This table gives calculated minimum direct gaps for 12 crystals that contain germanium. The calculations used HSE06 and were run in VASP. The mean atomic mass is set by the formula alone, not by the calculations.

```
crystal,structure,minimum direct gap (eV),mean atomic mass (u)
MgGeSe3,R-3,0.810,66.8
Ag2GeTeS2,Imm2,1.026,80.0
ZnCu2GeSe4,I-4,1.188,72.6
MgAg2GeSe2S2,Fmm2,1.460,66.8
Mg2Ge,antifluorite,1.737,40.4
TiNiGe,half-Heusler,1.859,59.7
Nb2Co2SiGe,P-4m2,1.974,67.4
ZnGeS3,R-3,2.094,46.8
CaCu2GeSe2S2,C2,2.260,57.7
GeS2,P4_12_12,3.462,45.6
Mg2TiGeO6,C2/m,4.096,26.5
Ti2SiGeO8,I-4m2,4.453,27.0
```

As a rule, a larger minimum direct gap comes with a lower mean atomic mass here, with some exceptions. CaCu2GeSe2S2 and Mg2Ge go against this. CaCu2GeSe2S2 has the larger minimum direct gap (2.260 eV against 1.737 eV), yet its mean atomic mass is higher (57.7 u against 40.4 u).

Here is a further case. MgGeSe3 has a minimum direct gap of 0.810 eV and a mean atomic mass of 66.8 u. ZnCu2GeSe4 has a larger minimum direct gap of 1.188 eV, yet its mean atomic mass is higher, at 72.6 u. Averaged over the 3 crystals that contain titanium, the minimum direct gap is 3.469 eV. For the others it is 1.779 eV. Of all entries, Ti2SiGeO8 has the largest minimum direct gap (4.453 eV) and MgGeSe3 the smallest minimum direct gap (0.810 eV).